For 10 crystals of two elements, the band gaps were calculated with vdW-DF-cx, using SIESTA. The results are collected in the table that follows. Unlike the other columns, the mean atomic mass was not calculated but derived from each formula.

```
crystal           mean atomic mass (u)  band gap (eV)
LaP (rock salt)                  84.94            0.0
Cu2O (Pn-3m)                     47.70            0.5
PbS (Cmcm)                      119.63            1.1
BaS (rock salt)                  84.70            2.1
KI (rock salt)                   83.00            4.1
KBr (rock salt)                  59.50            4.6
RbCl (rock salt)                 60.46            5.2
KCl (rock salt)                  37.27            5.3
KF (rock salt)                   29.05            6.4
CO2 (I-42d)                      14.67            7.6
```

Where the band gap is larger, the mean atomic mass is generally lower. The trend fails for KI against Cu2O: KI leads in band gap (4.1 eV against 0.5 eV), but its mean atomic mass is higher (83.00 u against 47.70 u). Replacing one element by its heavier neighbours in the same group lowers the band gap each time: KF 6.4 eV, KCl 5.3 eV, KBr 4.6 eV, KI 4.1 eV.